### A table of crystals that contain cobalt with their density of states near the Fermi level, degree of spin polarisation near the Fermi level and maximum atomic spin moment

For this exercise, the density of states near the Fermi level, degree of spin polarisation near the Fermi level and maximum atomic spin moment of 9 crystals that contain cobalt were calculated with LDA, using SIESTA, and collected in the table below. Before these calculations, the crystal structures had been relaxed with r2SCAN. Only the mean atomic mass was independent of the calculations, being fixed by the formula of each crystal.

| crystal | structure | DOS within 0.2 eV of the Fermi level (states/eV per atom) | degree of spin polarisation (%) | mean atomic mass (u) | max. spin moment of an atom (μB) |
|---|---|---|---|---|---|
| CoNi3 | P6_3/mmc | 1.57 | 78 | 59 | 1.655 |
| Co6NiRh | Pmm2 | 1.08 | 39 | 64 | 1.652 |
| Fe5Co2Ni2Pt | P4mm | 1.03 | 68 | 71 | 2.803 |
| CoRu7 | P-6m2 | 0.91 | 0 | 96 | 0.969 |
| CoW7 | C2/m | 0.83 | 15 | 168 | 1.115 |
| TiCoCu2Se4 | I-42m | 0.69 | 90 | 69 | 2.076 |
| HfCoPtSi2 | Cmme | 0.61 | 9 | 98 | 0.283 |
| CoCu2SnSe4 | I-42m | 0.60 | 62 | 78 | 2.016 |
| Mn2AlCo4Ge | P4/mmm | 0.42 | 92 | 56 | 2.845 |

On the whole, the maximum atomic spin moment was larger where the degree of spin polarisation near the Fermi level was higher. Comparing CoNi3 with Fe5Co2Ni2Pt gave a counterexample. The degree of spin polarisation near the Fermi level of CoNi3, 78 %, was higher than that of Fe5Co2Ni2Pt, 68 %, whereas its maximum atomic spin moment, 1.655 μB, was smaller than the 2.803 μB found for Fe5Co2Ni2Pt. The largest maximum atomic spin moment in the table belonged to Mn2AlCo4Ge, at 2.845 μB, while HfCoPtSi2 had the smallest maximum atomic spin moment, at 0.283 μB.